For 15 films that contain silicon, the surface energy, density of states near the Fermi level and work function are given in the following table. The values were obtained from calculations with PBEsol in GPAW.

| crystal | crystal structure | film | surface energy (J/m²) | DOS within 0.2 eV of the Fermi level (states/eV per atom) | work function (eV) |
|---|---|---|---|---|---|
| TiIrSi2(010) | P2_1/m | 8.0 Å | 1.5 | 0.62 | 4.9 |
| YAlSi(110) | Cmcm | 3.7 Å | 1.6 | 0.79 | 3.2 |
| TiNbSi4(010) | P2_1/m | 7.1 Å | 1.7 | 0.42 | 4.4 |
| YNiSi3(100) | Cmmm | 7.8 Å | 1.7 | 0.46 | 4.3 |
| TiSi(100) | Cmmm | 10.9 Å | 1.7 | 0.64 | 3.9 |
| TiSiGe(100) | C2/c | 6.4 Å | 1.8 | 0.64 | 4.3 |
| AlCo2Si2(11-20) | P-3m1 | 7.8 Å | 1.9 | 0.55 | 4.9 |
| CoCuSi2(010) | Pmn2_1 | 10.3 Å | 2.0 | 0.43 | 4.8 |
| Ti2SiC(100) | Imm2 | 7.3 Å | 2.3 | 0.96 | 4.1 |
| HfNi2Si2(100) | I4/mmm | 3.7 Å | 2.3 | 0.60 | 4.5 |
| AlMoSi(0001) | P3_212 | 6.6 Å | 2.3 | 0.82 | 4.2 |
| Ta2WSi6(001) | C222 | 6.5 Å | 2.5 | 0.78 | 4.1 |
| TaWMo2Si8(010) | Cmm2 | 11.8 Å | 2.5 | 0.40 | 4.5 |
| WSiGe(100) | I4mm | 9.8 Å | 2.6 | 0.57 | 4.9 |
| HfTaSi(010) | Ima2 | 12.6 Å | 3.2 | 0.80 | 3.5 |

In general, the density of states near the Fermi level tends to be lower where the work function is larger. This is a tendency, not a strict rule. The trend does not hold everywhere. Compared with TiNbSi4(010), TiIrSi2(010) has a larger work function (4.9 eV against 4.4 eV), but its density of states near the Fermi level is higher (0.62 states/eV per atom against 0.42 states/eV per atom). A second case of this kind is given by AlCo2Si2(11-20) and TaWMo2Si8(010). The work function is 4.9 eV for AlCo2Si2(11-20) and 4.5 eV for TaWMo2Si8(010), so it is larger for AlCo2Si2(11-20). The density of states near the Fermi level, however, is 0.55 states/eV per atom for AlCo2Si2(11-20) and 0.40 states/eV per atom for TaWMo2Si8(010), which means that it is higher for AlCo2Si2(11-20).